These 9 point defects in crystals that contain oxygen are listed with their maximum shift of a host atom, outward shift of the neighbours and defect formation energy, which we calculated with PET-OMat-S in UPET 0.3.1.

```
crystal    crystal structure                                     defect  max. shift of a host atom (Å)  mean outward shift of neighbours (Å)  defect formation energy (eV)
Cu2O                   Pn-3m                O vacancy, cell of 23 atoms                            0.3                                  -0.3                         0.938
Sr3LiSbO6               R-3c        Li-on-Sr antisite, cell of 44 atoms                            0.2                                   0.1                         3.309
K3Ca2SbO6               Fddd  K vacancy (site 2 of 2), cell of 23 atoms                            0.2                                   0.0                         2.698
SiO2                    Pbcn               Si vacancy, cell of 23 atoms                            0.1                                   0.1                        12.906
Mg3ZnO4                Pm-3m               Mg vacancy, cell of 31 atoms                            0.1                                   0.1                         7.376
Al2CuAgO4              P-6m2               Ag vacancy, cell of 31 atoms                            0.1                                   0.0                         0.393
TiIrO4                 I-4m2        Ir-on-Ti antisite, cell of 30 atoms                            0.0                                   0.0                         7.300
Li2TaNbO6                 R3        Ta-on-Nb antisite, cell of 40 atoms                            0.0                                   0.0                        -1.181
MgZnO2                  R-3m        Zn-on-Mg antisite, cell of 28 atoms                            0.0                                   0.0                         2.825
```

Looking at defect formation energy, the range runs from -1.181 eV for the Ta-on-Nb antisite in Li2TaNbO6 up to 12.906 eV for the Si vacancy in SiO2. Crystals with a larger outward shift of the neighbours tend to have a higher defect formation energy as well, though not in every case. Compare the Ta-on-Nb antisite in Li2TaNbO6 and the O vacancy in Cu2O. The outward shift of the neighbours of the Ta-on-Nb antisite in Li2TaNbO6 is larger (0.0 Å against -0.3 Å), but its defect formation energy is lower (-1.181 eV against 0.938 eV).